### Calculated density and volume per atom for crystals of space group P-6m2 that contain nitrogen

The density and volume per atom in the following table were computed in GPAW with PBEsol, for 18 crystals of space group P-6m2 that contain nitrogen. The mean atomic mass in the table is not a result of the calculations. It follows directly from the formula.

```
crystal    mean atomic mass (u)  density (g/cm³)  volume per atom (Å³)
ZrHf5N6                    89.0           12.842                11.505
Ta2MoN3                    83.3           13.281                10.416
Zr2W3N5                    80.4           12.427                10.743
RuWCN                      77.7           12.910                 9.999
ZrTaN2                     75.0           11.322                11.007
ScNbI2N2                   69.9            6.029                19.266
Zr2HfN3                    67.2            9.587                11.632
HfCrN2                     64.6           10.910                 9.836
Zr3HfN4                    63.5            9.051                11.655
HfNb5N6                    60.6            9.547                10.538
ZrNbN2                     53.0            8.017                10.985
MgSnN2                     42.8            5.513                12.878
ZrVN2                      42.5            7.040                10.035
ZrTiN2                     41.8            6.583                10.537
Al3WN4                     40.1            7.399                 8.999
Sc2TiAgN4                  37.7            4.919                12.731
Sc5Al3N8                   26.1            3.615                11.995
Al2CuSiN4                  25.2            4.201                 9.963
```

As a rule, a higher density goes with a higher mean atomic mass in this table, with some exceptions. Compare HfNb5N6 and ScNbI2N2: the density is higher for HfNb5N6 (9.547 g/cm³, against 6.029 g/cm³), but the mean atomic mass is lower (60.6 u, against 69.9 u). Although the atoms of ScNbI2N2 are heavier than those of HfNb5N6, ScNbI2N2 has the lower density. The reason is the volume per atom, which is 19.266 Å³ for ScNbI2N2 and 10.538 Å³ for HfNb5N6. Of Al3WN4 and MgSnN2, Al3WN4 has the higher density, 7.399 g/cm³ to 5.513 g/cm³, and still its mean atomic mass (40.1 u) is lower than that of MgSnN2 (42.8 u). So this pair breaks the tendency too. With a volume per atom of 12.878 Å³ against 8.999 Å³ for Al3WN4, the atoms of MgSnN2 are spread over more space, and that is why MgSnN2 has the lower density even though its atoms are heavier. The density rises steadily along the series ZrVN2 7.040 g/cm³, ZrNbN2 8.017 g/cm³, ZrTaN2 11.322 g/cm³, in which one element descends its group of the periodic table. On average, the density is 4.854 g/cm³ for the 3 crystals that contain scandium and 9.375 g/cm³ for the remaining ones. The lowest density belongs to Sc5Al3N8, at 3.615 g/cm³. The highest belongs to Ta2MoN3, at 13.281 g/cm³.